### Surface energy and mean nearest-neighbour distance for a set of films with (001) faces that contain germanium

Values of surface energy and mean nearest-neighbour distance for 15 films with (001) faces that contain germanium are given below. They were calculated with UPET at the PET-OMat-S level.

| crystal | crystal structure | film | surface energy (J/m²) | mean nearest-neighbour distance (Å) |
|---|---|---|---|---|
| GeTe(001) | Pnma | 8.5 Å | 0.1 | 2.803 |
| NiPd2IrGe2(001) | P-4m2 | 12.7 Å | 1.1 | 2.499 |
| SrCoGe2O6(001) | C2/c | 5.3 Å | 0.9 | 1.846 |
| PdGe(001) | Pnma | 9.5 Å | 1.0 | 2.521 |
| Pd2SiGe(001) | P2_1 | 10.7 Å | 0.6 | 2.455 |
| TiSiGe(001) | P2/c | 9.1 Å | 1.5 | 2.540 |
| Ni2Ge(001) | Pnma | 10.9 Å | 1.6 | 2.384 |
| Ni2SiGe(001) | P2_1/m | 5.7 Å | 1.2 | 2.306 |
| CoGe(001) | P2_13 | 6.9 Å | 1.3 | 2.361 |
| PtGe2(001) | Pnnm | 7.3 Å | 0.9 | 2.492 |
| WGe(001) | P2_13 | 12.5 Å | 1.7 | 2.542 |
| Ta3Si2Ge4(001) | C2 | 6.7 Å | 1.8 | 2.657 |
| CoNiSiGe(001) | P2_1/m | 5.8 Å | 1.5 | 2.307 |
| MnGe(001) | P2_13 | 9.5 Å | 1.3 | 2.466 |
| MnAlGe(001) | P4/nmm | 17.5 Å | 1.1 | 2.568 |

In this table the mean nearest-neighbour distance and the surface energy show no clear relation. PdGe(001) and WGe(001) are close in mean nearest-neighbour distance (2.521 Å, 2.542 Å) but not in surface energy (1.0 J/m², 1.7 J/m²). GeTe(001) has the largest mean nearest-neighbour distance in the table, at 2.803 Å. SrCoGe2O6(001) has the smallest, at 1.846 Å.